**Results for films that contain aluminium: ionisation energy, electron affinity and band gap**

Calculated values of ionisation energy, electron affinity and band gap for 8 films that contain aluminium are given below. All runs used PBEsol+D3(BJ) in VASP 6.6.1. Geometry: relaxed with PBE prior to the calculations recorded here.

| crystal | crystal structure | film | ionisation energy (eV) | electron affinity (eV) | band gap (eV) |
|---|---|---|---|---|---|
| Al6SbAs4P(010) | Cm | 18.4 Å | 5.201 | 4.436 | 0.8 |
| AlInO3(010) | Cc | 12.3 Å | 6.555 | 4.521 | 2.0 |
| Al2InP2N(11-20) | P3m1 | 5.6 Å | 5.151 | 4.531 | 0.6 |
| Al2CS(11-20) | R3m | 10.4 Å | 4.800 | 3.916 | 0.9 |
| Al2InN3(11-20) | P3m1 | 9.8 Å | 5.275 | 4.166 | 1.1 |
| AlGa2As2N(100) | I-4m2 | 3.8 Å | 4.914 | 4.531 | 0.4 |
| Al2Ga3As5(100) | Imm2 | 8.1 Å | 5.154 | 4.073 | 1.1 |
| AlInAs2(11-20) | R3m | 4.2 Å | 5.424 | 3.708 | 1.7 |

Crystals with a higher ionisation energy mostly had a larger band gap as well. Al2InP2N(11-20) and Al2CS(11-20) were one exception. Although Al2InP2N(11-20) had the higher ionisation energy (5.151 eV, against 4.800 eV for Al2CS(11-20)), its band gap of 0.6 eV was smaller than the 0.9 eV of Al2CS(11-20). For the 3 crystals that contain nitrogen, the mean band gap came to 0.7 eV. For the remaining crystals it came to 1.3 eV. At the top of the range for band gap stood AlInO3(010) with 2.0 eV, and at the bottom stood AlGa2As2N(100) with 0.4 eV.